Included here are 10 zirconium-doped crystals that contain oxygen, each with its distance to the site's neighbours, change in volume per atom and gap between filled and empty levels. The calculations were carried out in VASP at the r2SCAN level.

| crystal | crystal structure | defect | mean distance to neighbours (Å) | change in volume (%) | gap between filled and empty levels (eV) |
|---|---|---|---|---|---|
| ZnO | wurtzite | Zr-doped, cell of 36 atoms | 1.991 | 3.546 | 0.000 |
| HfSiO4 | Cmmm | Zr-doped, cell of 24 atoms | 2.070 | 0.574 | 2.304 |
| BaTiB2O6 | R-3 | Zr-doped, cell of 40 atoms | 2.071 | 2.227 | 3.071 |
| TaNbO5 | Immm | Zr-doped, cell of 28 atoms | 2.087 | 1.618 | 0.000 |
| Ba2HfTiO6 | Amm2 | Zr-doped, cell of 40 atoms | 2.090 | 1.186 | 3.037 |
| HfTiO4 | P2_12_12 | Zr-doped, cell of 24 atoms | 2.097 | 0.469 | 3.148 |
| K2NbBiO6 | Fm-3m | Zr-doped, cell of 40 atoms | 2.106 | 0.200 | 0.000 |
| ScBiO3 | R3c | Zr-doped, cell of 30 atoms | 2.113 | 1.256 | 0.000 |
| LaTiNO2 | I2_12_12_1 | Zr-doped, cell of 30 atoms | 2.171 | −1.270 | 0.000 |
| Y2TaNbO8 | C2 | Zr-doped, cell of 24 atoms | 2.242 | −2.512 | 0.450 |

Zr-doped HfTiO4 (2.097 Å) and Zr-doped K2NbBiO6 (2.106 Å) are almost matched in distance to the site's neighbours, yet their gap between filled and empty levels differs noticeably, at 3.148 eV and 0.000 eV respectively. No consistent link between distance to the site's neighbours and gap between filled and empty levels is apparent in these data. The 3 crystals that contain hafnium have a mean gap between filled and empty levels of 2.830 eV. For the remaining entries the mean is 0.503 eV.